Calculated maximum shift of a host atom, gap between filled and empty levels and outward shift of the neighbours for point defects in crystals that contain titanium

This table lists the maximum shift of a host atom, gap between filled and empty levels and outward shift of the neighbours of 10 point defects in crystals that contain titanium, calculated with PBEsol in VASP.

| crystal | crystal structure | defect | max. shift of a host atom (Å) | gap between filled and empty levels (eV) | mean outward shift of neighbours (Å) |
|---|---|---|---|---|---|
| Mg2TiO4 | Imma | Mg-on-Ti antisite, cell of 28 atoms | 0.115 | 0.00 | 0.09 |
| HfTiO4 | P2_12_12 | Hf vacancy, cell of 23 atoms | 0.241 | 0.00 | 0.13 |
| Mg2TiSiO6 | R3 | Mg-on-Ti antisite, cell of 40 atoms | 0.108 | 0.00 | 0.08 |
| HfTi3O8 | P2 | Ti vacancy (site 3 of 3), cell of 23 atoms | 0.287 | 0.00 | 0.16 |
| TiCdAsP | R3m | Ti vacancy, +1% biaxial strain in the (0001) plane, cell of 31 atoms | 1.985 | 0.00 | -0.62 |
| Mg2Ti3O8 | P6_3mc | Mg vacancy (4-fold site), cell of 25 atoms | 0.179 | 0.32 | 0.15 |
| TiGeO4 | Cmmm | Ge-on-Ti antisite, cell of 24 atoms | 0.043 | 1.49 | -0.03 |
| BaSrTi2O6 | Pmm2 | Sr-on-Ti antisite, cell of 30 atoms | 0.785 | 2.29 | 0.24 |
| ZrHf2TiO8 | I-42m | Ti-on-Hf antisite, cell of 24 atoms | 0.249 | 3.12 | -0.16 |
| Mg2TiGeO6 | R3 | Ge-on-Ti antisite, cell of 40 atoms | 0.051 | 3.38 | -0.04 |

Within the present data, the maximum shift of a host atom gives little indication of the gap between filled and empty levels.